The table lists the defect formation energy and gap between filled and empty levels of 9 point defects in crystals that contain sulfur. All values come from calculations with PBE+D3(BJ) in GPAW.

```
crystal     crystal structure                                                                        defect  defect formation energy (eV)  gap between filled and empty levels (eV)
Mo2TeSe2S                P3m1  Te-on-S antisite, +1.6% biaxial strain in the (0001) plane, cell of 24 atoms                           0.8                                       0.3
HfSn3SeS7                P3m1                                     S vacancy (site 3 of 7), cell of 35 atoms                           1.8                                       0.7
Sn2Se3S                  P3m1                             S-on-Sn antisite (next to 6 Se), cell of 24 atoms                           2.1                                       0.6
BiSb3Te3S3                 Cm                                             Li interstitial, cell of 31 atoms                          -0.9                                       0.0
W3MoSe2S6                  Cm                                     S vacancy (site 5 of 6), cell of 35 atoms                           3.4                                       0.5
Ga4TeSe2S                P3m1                             Ga-on-Se antisite (site 2 of 2), cell of 32 atoms                           2.8                                       0.0
Sb4S4I3Br                  Pm                                     S vacancy (site 1 of 4), cell of 23 atoms                           1.6                                       1.5
W2Mo2Se5S3               P3m1                     Se-on-W antisite (next to 3 S and 3 Se), cell of 36 atoms                           5.2                                       0.0
TaReMo2S8                Pmm2                             Ta-on-Mo antisite (site 2 of 2), cell of 24 atoms                          -0.5                                       0.0
```

No clear pattern connects the defect formation energies in this table with the gaps between filled and empty levels. A mean defect formation energy of 2.7 eV holds for the 6 crystals that contain selenium, against 0.1 eV for the rest. At 5.2 eV, the defect formation energy of the Se-on-W antisite in W2Mo2Se5S3 is the highest in the table. The lowest defect formation energy belongs to the Li interstitial in BiSb3Te3S3, with -0.9 eV. These energies describe neutral defects. The pure elements serve as the source and sink for exchanged atoms.